## Volume per atom and minimum direct gap of crystals that contain sulfur

This table gives calculated volume per atom and minimum direct gap for 11 crystals that contain sulfur. The calculations used PBEsol and were run in VASP 6.6.1. The mean atomic mass is set by the formula alone, not by the calculations.

\begin{tabular}{lrrr}
\hline
crystal & volume per atom (Å³) & minimum direct gap (eV) & mean atomic mass (u) \\
\hline
Mg3Zn2S5 (Immm) & 16.8 & 1.3 & 36.4 \\
MgSO4 (I-4) & 17.3 & 5.7 & 20.1 \\
AlCuS2 (R-3m) & 18.2 & 2.0 & 38.7 \\
GeCS4 (I-4) & 19.0 & 2.1 & 35.5 \\
Li4SiGeS6 (P1) & 19.5 & 2.7 & 26.7 \\
Be3Cd3SeS5 (Cm) & 19.7 & 1.8 & 50.3 \\
LaCuS2 (P2\_1/c) & 19.8 & 1.2 & 66.6 \\
GeS2 (P3\_221) & 22.5 & 1.8 & 45.6 \\
Ga3In5S8 (C2) & 23.0 & 1.0 & 65.0 \\
ZnHgPbS3 (P3m1) & 25.6 & 0.7 & 94.9 \\
HgPb4SeS4 (Cm) & 26.1 & 0.8 & 123.7 \\
\hline
\end{tabular}

- The largest volume per atom belongs to HgPb4SeS4 (26.1 Å³), the smallest volume per atom to Mg3Zn2S5 (16.8 Å³).
- Ordering the crystals by rising volume per atom puts them roughly in order of rising mean atomic mass too.
- Li4SiGeS6 and Mg3Zn2S5 go against this. Li4SiGeS6 has the larger volume per atom (19.5 Å³ against 16.8 Å³), yet its mean atomic mass is lower (26.7 u against 36.4 u).